Below are 12 crystals that contain nickel. We calculated their elastic constant C13, elastic constant C44 and minimum optical phonon frequency with PET-OMat-S, using UPET.

<table>
<tr><th>crystal</th><th>structure</th><th>C13 (GPa)</th><th>C44 (GPa)</th><th>min. optical phonon at Γ (cm⁻¹)</th></tr>
<tr><td>Fe4Co5Ni</td><td>P4/mmm</td><td>155</td><td>122.73</td><td>91</td></tr>
<tr><td>AlNi4</td><td>I4/m</td><td>155</td><td>116.19</td><td>187</td></tr>
<tr><td>FeNi4Pd2Pt</td><td>P4mm</td><td>139</td><td>104.49</td><td>103</td></tr>
<tr><td>Fe11Ni</td><td>P-6m2</td><td>65</td><td>103.20</td><td>48</td></tr>
<tr><td>Fe5Co2Ni2Pt</td><td>P4/mmm</td><td>139</td><td>98.06</td><td>69</td></tr>
<tr><td>NiCu2Ru</td><td>P4/mmm</td><td>147</td><td>96.47</td><td>164</td></tr>
<tr><td>Ni3Ru</td><td>R-3m</td><td>125</td><td>95.11</td><td>100</td></tr>
<tr><td>TaNbNi6</td><td>P4/mmm</td><td>180</td><td>62.16</td><td>112</td></tr>
<tr><td>NiPdGe2</td><td>Pmm2</td><td>101</td><td>51.96</td><td>98</td></tr>
<tr><td>NiPdBi2</td><td>P-3m1</td><td>67</td><td>40.18</td><td>86</td></tr>
<tr><td>Ni3Ag4Mo</td><td>R3m</td><td>85</td><td>40.05</td><td>36</td></tr>
<tr><td>Ni3PtGe4</td><td>R3</td><td>122</td><td>21.30</td><td>65</td></tr>
</table>

Of all crystals in the table, TaNbNi6 has the highest elastic constant C13 (180 GPa). Fe11Ni has the lowest elastic constant C13 (65 GPa). As a rule, a higher minimum optical phonon frequency comes with a higher elastic constant C13. There may be exceptions. Not all crystals follow it. FeNi4Pd2Pt has a higher minimum optical phonon frequency than Fe4Co5Ni, 103 cm⁻¹ versus 91 cm⁻¹. Its elastic constant C13, however, is lower: 139 GPa versus 155 GPa.